Computed defect formation energy and maximum atomic spin moment for a set of point defects in crystals that contain gallium

We collect here the defect formation energy and maximum atomic spin moment of 7 point defects in crystals that contain gallium. Each value was computed with PBEsol using GPAW.

| crystal | crystal structure | defect | defect formation energy (eV) | max. spin moment of an atom (μB) |
|---|---|---|---|---|
| GaAs | zinc blende | As interstitial, cell of 33 atoms | 3.268 | 0.1 |
| GaFe2Co3 | P4/mmm | Co vacancy (next to 6 Co and 8 Fe), cell of 23 atoms | 1.698 | 2.8 |
| GaMo4S8 | F-43m | S vacancy (3-fold site), cell of 25 atoms | 4.050 | 0.0 |
| Ga3In4As7 | R3m | In vacancy (site 2 of 4), cell of 41 atoms | 2.892 | 0.1 |
| GaF3 | R-3c | F interstitial, cell of 33 atoms | 1.811 | 0.5 |
| Ga3Co2Ir | P4/mmm | Ir vacancy, cell of 23 atoms | 0.661 | 0.4 |
| GaMo4Se8 | F-43m | Se vacancy (3-fold site), cell of 25 atoms | 3.640 | 0.0 |

At 4.050 eV, the defect formation energy of the S vacancy in GaMo4S8 is the highest in the set. At 0.661 eV, that of the Ir vacancy in Ga3Co2Ir is the lowest. In most cases, a larger maximum atomic spin moment goes with a lower defect formation energy. The trend does not hold for the Co vacancy in GaFe2Co3 relative to the Ir vacancy in Ga3Co2Ir. The maximum atomic spin moment is larger for the Co vacancy in GaFe2Co3 (2.8 μB) than for the Ir vacancy in Ga3Co2Ir (0.4 μB). The defect formation energy of the Co vacancy in GaFe2Co3 (1.698 eV) is nonetheless higher than that of the Ir vacancy in Ga3Co2Ir (0.661 eV). All defects considered here carry no charge. Atoms are exchanged with the pure elements in computing their energies.